### Results for films with (111) faces: work function and density of states near the Fermi level

PBE calculations in SIESTA 5.4.2 gave the work function and density of states near the Fermi level listed here for 10 films with (111) faces. Before these calculations, the structures had been relaxed with PBEsol.

| crystal | crystal structure | film | work function (eV) | DOS within 0.2 eV of the Fermi level (states/eV per atom) |
|---|---|---|---|---|
| TiPd3(111) | Cu3Au type | 4.5 Å | 4.8 | 0.9 |
| InAg3(111) | Cu3Au type | 9.6 Å | 4.3 | 0.4 |
| Rb2WCl6(111) | Fm-3m | 11.4 Å | 3.7 | 1.3 |
| Cs2IrCl6(111) | Fm-3m | 17.5 Å | 5.5 | 0.8 |
| MnNi3(111) | Cu3Au type | 4.0 Å | 4.6 | 1.1 |
| CoSi2(111) | fluorite | 12.3 Å | 4.9 | 0.5 |
| W(111) | bcc | 14.6 Å | 3.7 | 0.4 |
| Pd(111) | fcc | 17.9 Å | 5.2 | 2.2 |
| Sc3In(111) | – | 8 Å, In at the surface | 3.2 | 1.6 |
| Fe(111) | bcc | 7.2 Å | 3.6 | 1.1 |

No clear relation between density of states near the Fermi level and work function was found in this table.